For 19 sheets that contain antimony, the mean nearest-neighbour distance and electron affinity below were calculated with PBE+D3(BJ) in GPAW 26.7.0.

```
crystal,form,mean nearest-neighbour distance (Å),electron affinity (eV)
YSbI6,single layer,3.0236,3.480
SbAsI6,single layer,2.8999,3.938
SbAsTe2S,single layer,2.8237,3.988
SbBr3,single layer,2.8293,4.189
SbAsTe2Se,3 layers,2.8784,4.213
BiSbBr6,2 layers,2.8358,4.235
Sb2Te3,3 layers,3.0234,4.266
BiSbTe3,"turned 180°, Te over a deeper Te",3.0488,4.299
BiSbTe2S,single layer,2.9210,4.301
Sb4Te5Se,2 layers,2.9924,4.348
Bi5SbTe9,2 layers,3.0632,4.387
Sb2Te2Se,3 layers,2.9475,4.395
Bi2Sb4Te6Se3,2 layers,2.9835,4.407
BiSbSe2I2,single layer,2.9106,4.466
Sb2Te2S,2 layers,2.8944,4.466
ScSbTe2Se,single layer,2.8770,4.554
Sb2TeSe2,"turned 180°, Se over Se",2.8674,4.578
BiSb3Te2Se4,single layer,2.8427,4.620
Bi3SbTe3Se3,2 layers,2.9162,4.712
```

Here the mean nearest-neighbour distance does not follow the electron affinity in any clear pattern. At 4.712 eV, the electron affinity of Bi3SbTe3Se3 is the largest. At 3.480 eV, that of YSbI6 is the smallest. Averaged over the 3 crystals that contain iodine, the electron affinity is 3.961 eV, against 4.372 eV for the others.